We calculated maximum atomic spin moments for 16 crystals of space group I4/mmm. The method was LDA, and the program was FLEUR MaX-R8.1. The crystal structures were relaxed beforehand with PBEsol. No calculation was needed for the mean atomic mass. The formula gives it.

```
crystal    max. spin moment of an atom (μB)  mean atomic mass (u)
GdRu2Si2                              6.929                  83.1
FeCo2                                 2.349                  57.9
Mn3Sn                                 2.747                  70.9
Hf2VRu2N5                             0.517                  68.0
AlFe2Mo                               0.706                  58.7
CsMn2P2                               1.573                  60.9
CrN                                   1.764                  33.0
Fe3Co2                                2.631                  57.1
GdRu2Pb2                              6.838                 154.8
Ni                                    0.561                  58.7
Cr2Pd5Pt                              2.482                 103.9
Hf2Nb2VN5                             0.001                  66.4
AlCo2Pt                               1.163                  85.0
SrCo2As2                              0.301                  71.1
MnGaNi2                               2.946                  60.5
CoPt2                                 1.888                 149.7
```

The maximum atomic spin moment ranges from 0.001 μB for Hf2Nb2VN5 to 6.929 μB for GdRu2Si2. The mean atomic mass and the maximum atomic spin moment show no clear relation in this table. The 3 crystals that contain ruthenium have a mean maximum atomic spin moment of 4.761 μB. The others average 1.624 μB.